For 9 crystals of space group Imm2, band gap and volume per atom were computed using PW91 in GPAW, and the results are collected below. The column for mean atomic mass is taken from the formula of each crystal.

| crystal | band gap (eV) | mean atomic mass (u) | volume per atom (Å³) |
|---|---|---|---|
| Al2GaP3 | 1.7 | 36.10 | 20.986 |
| Si2Ge | 0.6 | 42.93 | 21.490 |
| AlGaInP3 | 1.3 | 50.74 | 22.658 |
| Ga3As2P | 0.5 | 65.00 | 22.961 |
| AlGaInAs3 | 0.3 | 72.72 | 25.439 |
| TaNbN2 | 0.4 | 75.47 | 10.910 |
| TaNbP2 | 0.0 | 83.95 | 15.980 |
| In3As2N | 0.0 | 84.72 | 24.086 |
| TaNbSb2 | 0.0 | 129.34 | 21.384 |

For these entries, volume per atom and band gap appear unrelated.